The table below lists the minimum direct gap and electron affinity of 7 films that contain sulfur. All values were calculated with PBE in CP2K 2026.2. Before these calculations, the structures had been relaxed with a different method, LDA.

```
crystal             crystal structure    film  minimum direct gap (eV)  electron affinity (eV)
AgGaS2(110)                     I-42d   4.0 Å                     2.79                   3.614
Zn3Cd2Se2S3(11-20)                R3m   3.9 Å                     2.50                   3.432
Cd5Te4S(11-20)                    R3m   8.9 Å                     1.57                   3.419
Mg2SeS(11-20)                     R3m  14.2 Å                     2.90                   3.537
BaS(110)                    rock salt  17.8 Å                     1.87                   1.893
K2PtS2(010)                      Immm   6.9 Å                     1.57                   2.479
MgSnTeS(11-20)                    R3m   6.1 Å                     1.71                   3.350
```

In this table, a larger electron affinity mostly goes along with a larger minimum direct gap. BaS(110) and Cd5Te4S(11-20) are one counterexample. The electron affinity of Cd5Te4S(11-20) (3.419 eV) is larger than that of BaS(110) (1.893 eV), but the minimum direct gap of Cd5Te4S(11-20) (1.57 eV) is smaller than that of BaS(110) (1.87 eV). Compare Zn3Cd2Se2S3(11-20) and Cd5Te4S(11-20): the electron affinity is nearly equal (3.432 eV and 3.419 eV), yet the minimum direct gap differs clearly (2.50 eV and 1.57 eV). The two ends of the electron affinity column are AgGaS2(110), whose value of 3.614 eV is the largest, and BaS(110), whose value of 1.893 eV is the smallest.